For 15 films with (001) faces, the mean nearest-neighbour distance and ionisation energy were calculated with PBEsol using the unnamed code, and the results are collected below.

\begin{tabular}{lrrrr}
\hline
crystal & crystal structure & film & mean nearest-neighbour distance (Å) & ionisation energy (eV) \\
\hline
GdScO3(001) & Pnma & 5.4 Å & 2.061 & 5.7 \\
Ba2HfO4(001) & I4/mmm & 13.3 Å & 2.257 & 3.8 \\
ZnSb(001) & Pbca & 8.1 Å & 2.582 & 4.6 \\
SnO2(001) & rutile & 6.4 Å & 1.987 & 6.9 \\
Na3SbSe4(001) & I-43m & 7.4 Å & 2.678 & 5.9 \\
NiP2(001) & Pa-3 & 5.4 Å & 2.134 & 5.0 \\
ZnSnO3(001) & C2/m & 17.6 Å & 1.949 & 7.7 \\
ZrTiO4(001) & P2/c & 12.7 Å & 1.931 & 6.1 \\
BaO(001) & rock salt & 11.0 Å & 2.532 & 3.1 \\
LiAgF4(001) & P2\_1/c & 8.1 Å & 1.855 & 8.8 \\
LaRhO3(001) & Pnma & 10.9 Å & 2.080 & 4.3 \\
WPbS4(001) & I4\_1/a & 3.9 Å & 2.314 & 6.0 \\
RhAsTe(001) & P2\_13 & 15.4 Å & 2.488 & 4.9 \\
Cs2O(001) & Pnnm & 8.4 Å & 2.729 & 1.5 \\
PtSbAs(001) & P2\_13 & 12.4 Å & 2.514 & 4.8 \\
\hline
\end{tabular}

A larger mean nearest-neighbour distance tends to come with a lower ionisation energy in this table. Na3SbSe4(001) and Ba2HfO4(001) go against this: Na3SbSe4(001) has a mean nearest-neighbour distance of 2.678 Å and Ba2HfO4(001) one of 2.257 Å, but the ionisation energy is 5.9 eV for Na3SbSe4(001) and 3.8 eV for Ba2HfO4(001), so that of Na3SbSe4(001) is higher. Cs2O(001) has the largest mean nearest-neighbour distance in the table, at 2.729 Å, and LiAgF4(001) the smallest, at 1.855 Å.